**Maximum atomic spin moment and density in a set of crystals of space group R3m that contain selenium**

Using VASP 6.6.1 at the PBEsol level, I obtained the maximum atomic spin moment and density for 6 crystals of space group R3m that contain selenium, as tabulated below. The column of mean atomic masses reflects only the composition given by each formula, not the calculations.

| crystal | mean atomic mass (u) | max. spin moment of an atom (μB) | density (g/cm³) |
|---|---|---|---|
| Mn4PbTe4Se | 102 | 4.33 | 5.4 |
| MnGeTeSe | 84 | 4.11 | 6.3 |
| MnCdSe2 | 81 | 4.29 | 5.1 |
| CrCdSe2 | 81 | 3.58 | 5.2 |
| NaGdSeS | 73 | 6.77 | 5.0 |
| KCrSe2 | 62 | 2.98 | 4.5 |

I find the highest density for MnGeTeSe and the lowest for KCrSe2, at 6.3 g/cm³ and 4.5 g/cm³ respectively. Crystals with a higher mean atomic mass tend to have a higher density as well. An exception is found for Mn4PbTe4Se and MnGeTeSe: the mean atomic mass of Mn4PbTe4Se is higher (102 u against 84 u), yet its density is lower (5.4 g/cm³ against 6.3 g/cm³). Density is the mean atomic mass divided by the volume per atom. Thus Mn4PbTe4Se, with a volume per atom of 31.21 Å³ against 22.16 Å³ for MnGeTeSe, ends up less dense although its atoms are heavier. Averaged over the 3 crystals that contain manganese, the density is 5.6 g/cm³. The remaining crystals average 4.9 g/cm³.